**Comparing densities of states near the Fermi level across crystals of space group I-4m2**

Here we have calculated the densities of states near the Fermi level for 17 crystals of space group I-4m2, using PBE as the method and FLEUR as the program, and collected the results in a table. The mean atomic mass in the table is not a result of the calculations. It follows directly from the chemical formula.

\begin{tabular}{lrr}
\hline
crystal & DOS within 0.2 eV of the Fermi level (states/eV per atom) & mean atomic mass (u) \\
\hline
FeCoNi2 & 1.05 & 58.04 \\
W4CS & 0.61 & 129.91 \\
MgNiPCl & 0.75 & 37.36 \\
ZrNiMoSi2 & 0.74 & 60.41 \\
GaPb & 0.60 & 138.46 \\
FeCoPt2 & 0.89 & 126.23 \\
FeCoPd2 & 1.05 & 81.90 \\
GePb & 0.55 & 139.91 \\
TiPtRuSi2 & 0.54 & 80.04 \\
AlNiAu & 0.57 & 94.21 \\
TiNbO4 & 0.59 & 34.13 \\
BaNiCuAs2 & 0.59 & 81.88 \\
MnMoN & 0.58 & 54.97 \\
NbAl2Ni & 0.87 & 51.39 \\
HfPtRuSi2 & 0.36 & 106.16 \\
CeFeCoP2 & 1.22 & 63.37 \\
W4SN & 0.84 & 130.24 \\
\hline
\end{tabular}

If we compare the density of states near the Fermi level with the mean atomic mass, no clear pattern appears in these data. The mean density of states near the Fermi level is 1.05 states/eV per atom for the 4 crystals that contain iron and 0.63 states/eV per atom for the crystals that remain.

Reading down the column, we find that the density of states near the Fermi level is highest for CeFeCoP2, at 1.22 states/eV per atom, and lowest for HfPtRuSi2, at 0.36 states/eV per atom. GaPb and TiNbO4 are close in density of states near the Fermi level, at 0.60 states/eV per atom and 0.59 states/eV per atom, but they differ clearly in mean atomic mass, which is 138.46 u for GaPb and 34.13 u for TiNbO4.